Point defects in crystals that contain hafnium: gap between filled and empty levels, change in volume per atom and maximum atomic spin moment

Below are 6 point defects in crystals that contain hafnium with their gap between filled and empty levels, change in volume per atom and maximum atomic spin moment. All values are calculated: r2SCAN+rVV10, run in VASP.

| crystal | crystal structure | defect | gap between filled and empty levels (eV) | change in volume (%) | max. spin moment of an atom (μB) |
|---|---|---|---|---|---|
| HfS2 | CdI2 type | Au-doped, cell of 27 atoms | 0.4 | -0.3 | 0.2 |
| HfSnO4 | I4_1md | 12.5% N | 1.3 | 2.1 | 0.6 |
| Ba2ZrHfO6 | Fm-3m | 25% V | 0.8 | -1.9 | 1.0 |
| HfSe2 | CdI2 type | Mo-doped, cell of 27 atoms | 0.0 | -1.7 | 1.9 |
| HfSnS4 | P-3m1 | Fe-doped, cell of 24 atoms | 0.0 | -2.7 | 2.2 |
| HfPt2SnSe8 | P2/m | Fe-doped, cell of 24 atoms | 0.0 | -1.6 | 2.5 |

Where the maximum atomic spin moment is larger, the gap between filled and empty levels is mostly smaller. One exception: HfSnO4 with 12.5% N has a larger maximum atomic spin moment than Au-doped HfS2, 0.6 μB against 0.2 μB, but its gap between filled and empty levels is larger, 1.3 eV against 0.4 eV. Of all entries, Fe-doped HfPt2SnSe8 has the largest maximum atomic spin moment (2.5 μB) and Au-doped HfS2 the smallest (0.2 μB).